Calculated formation energy and Grüneisen parameter for 9 crystals that contain copper are tabulated here. Method: PET-OMAD-S, program: UPET.

```
crystal,structure,formation energy (eV/atom),Grüneisen parameter at 300 K
AlCuAg,half-Heusler,0.1092,1.82
Cu3Sn,Cu3Au type,0.0131,2.83
Cu6AuPt,Fm-3m,-0.0993,2.53
Cu3Pt,Cu3Au type,-0.1320,2.36
AlCu,R-3m,-0.1373,1.86
Cu4I3Cl,P-43m,-0.2661,1.63
AlCuIr2,P4/mmm,-0.3483,2.29
MgCuPdSn,F-43m,-0.4046,2.99
AlCuSe2,I-42d,-0.5971,0.80
```

AlCuAg has the highest formation energy (0.1092 eV/atom), AlCuSe2 the lowest (−0.5971 eV/atom). Across these entries the Grüneisen parameter and the formation energy vary without a clear pattern between them.